Listed below are the effective electron mass and minimum direct gap of 9 crystals that contain titanium. All values are calculated, with RPBE as the method and SIESTA 5.4.2 as the program.

| crystal | electron mass (mₑ) | minimum direct gap (eV) |
|---|---|---|
| ZrTiSn2O6 (Amm2) | 0.3 | 1.7 |
| Mg2ZrTiO6 (Amm2) | 0.5 | 3.3 |
| TiSi2SnO8 (Pmmm) | 0.6 | 1.2 |
| BaSrTi2O6 (P4/mmm) | 0.6 | 1.8 |
| TiO2 (I4_1/amd) | 0.6 | 2.4 |
| CaTi2PbO6 (P4/mmm) | 0.7 | 2.0 |
| HfTiSi2O8 (Immm) | 0.8 | 1.3 |
| Hf3TiO8 (Cmmm) | 1.5 | 1.6 |
| Mg2TiSiO6 (R3) | 2.1 | 3.4 |

The effective electron mass ranges from 0.3 mₑ for ZrTiSn2O6 to 2.1 mₑ for Mg2TiSiO6. A comparison of minimum direct gap and effective electron mass across the table reveals no clear trend.